**The density of states near the Fermi level and Fermi velocity of crystals that contain tin**

Calculations with TPSS, performed in VASP 6.6.1, provide the density of states near the Fermi level and Fermi velocity of 14 crystals that contain tin, which are shown in the table. The crystal structures were relaxed beforehand with a different method, PBE. The mean atomic mass needs no calculation, since it is determined by the formula of each crystal.

```
crystal,structure,mean atomic mass (u),DOS within 0.2 eV of the Fermi level (states/eV per atom),mean Fermi velocity (×10⁵ m/s)
SiSn2Pb,R3m,118,0.2,5.977
SiSn2C,R3m,69,0.2,3.941
ZnSnTe2,R-3m,110,0.3,6.827
AlCoRuSn,P4mm,76,0.3,5.239
SnGeSiC,Pmm2,58,0.3,7.905
GeSnPbC,Pmm2,103,0.4,6.169
InAuSn,P3m1,144,0.4,10.560
InAgSn,P3m1,114,0.4,9.711
Ni2CuSn,Heusler,75,0.6,6.138
SnPb,I-4m2,163,0.6,11.732
MnNi2Sn,Heusler,73,0.6,4.715
LiNi2Sn,Heusler,61,0.6,5.249
NiSnPF,P4/mmm,57,1.0,2.336
VNi2Sn,Heusler,72,1.1,1.993
```

Of all the entries, VNi2Sn shows the lowest Fermi velocity and SnPb the highest, with values of 1.993 ×10⁵ m/s and 11.732 ×10⁵ m/s respectively. The mean atomic mass and the Fermi velocity tend to rise together: most crystals with a higher mean atomic mass also have a higher Fermi velocity. A case that does not fit is that of AlCoRuSn and SnGeSiC. The mean atomic mass is 76 u for AlCoRuSn and 58 u for SnGeSiC, and the Fermi velocity is 5.239 ×10⁵ m/s and 7.905 ×10⁵ m/s, so the crystal with the higher mean atomic mass here has the lower Fermi velocity. The mean Fermi velocity is 4.086 ×10⁵ m/s among the 5 crystals that contain nickel and 7.562 ×10⁵ m/s among those that do not. The crystals SnGeSiC and NiSnPF have nearly the same mean atomic mass (58 u and 57 u), but clearly different values of Fermi velocity (7.905 ×10⁵ m/s and 2.336 ×10⁵ m/s).